Consider the following 10 crystals with the rock-salt structure. Their maximum zone-centre phonon frequency without LO shift, elastic constant C11, bulk modulus and lattice parameter a were calculated using MACE at the MACE-MPA-0 level, and the results are given in the table.

```
crystal  max. phonon at Γ, no LO shift (cm⁻¹)  C11 (GPa)  bulk modulus (GPa)   a (Å)
TaC                                       448     745.96               384.9  4.4698
VC                                        468     715.98               351.5  4.1577
ScN                                       288     384.15               190.8  4.5164
ZrS                                       227     288.16               136.6  5.2364
MgO                                       330     265.52               147.8  4.2565
ScP                                       301     239.64               101.6  5.3127
CdO                                       229     179.02               122.9  4.7734
LaTe                                      133     139.69                55.1  6.4853
MgSe                                      173     115.71                62.2  5.5003
BaS                                       139      89.90                44.2  6.4634
```

Crystals with a higher bulk modulus tend, on the whole, to have a higher elastic constant C11 as well. Compare MgO with ZrS: MgO has the higher bulk modulus, 147.8 GPa as against 136.6 GPa, and yet its elastic constant C11 (265.52 GPa) is lower than that of ZrS (288.16 GPa). The highest bulk modulus in the table belongs to TaC, at 384.9 GPa, and the lowest to BaS, at 44.2 GPa.